### Maximum shift of a host atom and outward shift of the neighbours of point defects in crystals that contain indium from calculation

Below are 13 point defects in crystals that contain indium. For each one, tblite calculations at the GFN1-xTB level give the maximum shift of a host atom and outward shift of the neighbours shown.

```json
[
  {"crystal": "In4SbAsP2", "crystal structure": "Pmm2", "defect": "As-on-In antisite (next to 2 P and 2 Sb), cell of 32 atoms", "max. shift of a host atom (Å)": 0.71, "mean outward shift of neighbours (Å)": -0.332},
  {"crystal": "In3As2P", "crystal structure": "P3m1", "defect": "In vacancy (next to 3 As and 1 P), cell of 23 atoms", "max. shift of a host atom (Å)": 0.34, "mean outward shift of neighbours (Å)": -0.315},
  {"crystal": "In4AsP3", "crystal structure": "R3m", "defect": "As-on-In antisite (site 2 of 4), +1% biaxial strain in the (0001) plane, cell of 32 atoms", "max. shift of a host atom (Å)": 0.51, "mean outward shift of neighbours (Å)": -0.236},
  {"crystal": "In4P3N", "crystal structure": "P-43m", "defect": "N vacancy, cell of 31 atoms", "max. shift of a host atom (Å)": 0.23, "mean outward shift of neighbours (Å)": -0.229},
  {"crystal": "AlGaInP3", "crystal structure": "C2", "defect": "Ga vacancy (site 1 of 2), cell of 35 atoms", "max. shift of a host atom (Å)": 0.73, "mean outward shift of neighbours (Å)": -0.210},
  {"crystal": "In2AsP", "crystal structure": "P-4m2", "defect": "As-on-In antisite, cell of 32 atoms", "max. shift of a host atom (Å)": 0.45, "mean outward shift of neighbours (Å)": -0.195},
  {"crystal": "Ga5InP6", "crystal structure": "Cm", "defect": "P vacancy (site 5 of 6), cell of 23 atoms", "max. shift of a host atom (Å)": 0.59, "mean outward shift of neighbours (Å)": -0.187},
  {"crystal": "Ga3InO6", "crystal structure": "Cm", "defect": "O vacancy (site 1 of 6), cell of 29 atoms", "max. shift of a host atom (Å)": 0.30, "mean outward shift of neighbours (Å)": -0.063},
  {"crystal": "In6As5P", "crystal structure": "Cm", "defect": "P-on-As antisite (site 4 of 5), cell of 36 atoms", "max. shift of a host atom (Å)": 0.05, "mean outward shift of neighbours (Å)": -0.048},
  {"crystal": "Ga5InAsP5", "crystal structure": "P3m1", "defect": "Ga-on-As antisite, cell of 48 atoms", "max. shift of a host atom (Å)": 0.19, "mean outward shift of neighbours (Å)": 0.044},
  {"crystal": "Al3Ga2In2P7", "crystal structure": "I-4m2", "defect": "In-on-Ga antisite, cell of 28 atoms", "max. shift of a host atom (Å)": 0.16, "mean outward shift of neighbours (Å)": 0.144},
  {"crystal": "InP", "crystal structure": "rock salt", "defect": "In-on-P antisite, cell of 32 atoms", "max. shift of a host atom (Å)": 0.18, "mean outward shift of neighbours (Å)": 0.182},
  {"crystal": "Al3Ga2InP6", "crystal structure": "P31m", "defect": "In-on-Al antisite, cell of 36 atoms", "max. shift of a host atom (Å)": 0.24, "mean outward shift of neighbours (Å)": 0.211}
]
```

The outward shift of the neighbours ranges from -0.332 Å for the As-on-In antisite in In4SbAsP2 up to 0.211 Å for the In-on-Al antisite in Al3Ga2InP6. The outward shift of the neighbours and the maximum shift of a host atom mostly move in opposite directions: where the outward shift of the neighbours is larger, the maximum shift of a host atom is usually smaller. The In-on-Al antisite in Al3Ga2InP6 and the P-on-As antisite in In6As5P go against the tendency. The outward shift of the neighbours of the In-on-Al antisite in Al3Ga2InP6 is larger (0.211 Å, compared with -0.048 Å), and still its maximum shift of a host atom is larger: 0.24 Å compared with 0.05 Å. The trend also fails for the Ga vacancy in AlGaInP3 and the In vacancy in In3As2P. Here the Ga vacancy in AlGaInP3 reaches a larger outward shift of the neighbours than the In vacancy in In3As2P does (-0.210 Å and -0.315 Å), while the maximum shift of a host atom of the Ga vacancy in AlGaInP3 is larger than that of the In vacancy in In3As2P (0.73 Å and 0.34 Å). The mean outward shift of the neighbours is 0.048 Å for the 3 crystals that contain aluminium and -0.138 Å for the rest.